## Elemental crystals: calculated Fermi velocity and density of states near the Fermi level

We calculated the Fermi velocity and density of states near the Fermi level of 14 elemental crystals with PBEsol, using Elk 10.4.9, and collect the results in the table below. All calculations were performed on structures that had previously been relaxed with r2SCAN.

```
crystal  structure  mean Fermi velocity (×10⁵ m/s)  DOS within 0.2 eV of the Fermi level (states/eV per atom)
Pd             fcc                            2.87                                                       2.31
V              bcc                            3.94                                                       1.80
V              hcp                            3.14                                                       1.76
V              fcc                            3.42                                                       1.73
Y              fcc                            3.28                                                       1.66
Ta          P6/mmm                            4.61                                                       1.06
Mo             bcc                            7.77                                                       0.63
Pb        I4_1/amd                           11.96                                                       0.61
In             bcc                           14.84                                                       0.46
Ge        P6_3/mmc                           12.41                                                       0.46
As           Pm-3m                           16.54                                                       0.41
Cu            R-3m                           10.08                                                       0.31
Au             fcc                           13.16                                                       0.29
Ag             fcc                           14.01                                                       0.27
```

For the majority of entries, a crystal whose density of states near the Fermi level is higher than that of another has a lower Fermi velocity. Comparing In and Cu shows a deviation from this behaviour, since In combines a higher density of states near the Fermi level (0.46 states/eV per atom against 0.31 states/eV per atom) with a Fermi velocity that is higher (14.84 ×10⁵ m/s against 10.08 ×10⁵ m/s).

A mean Fermi velocity of 3.50 ×10⁵ m/s is found for the 3 crystals that contain vanadium, and one of 10.14 ×10⁵ m/s for all others. The Fermi velocity ranges from 2.87 ×10⁵ m/s for Pd to 16.54 ×10⁵ m/s for As.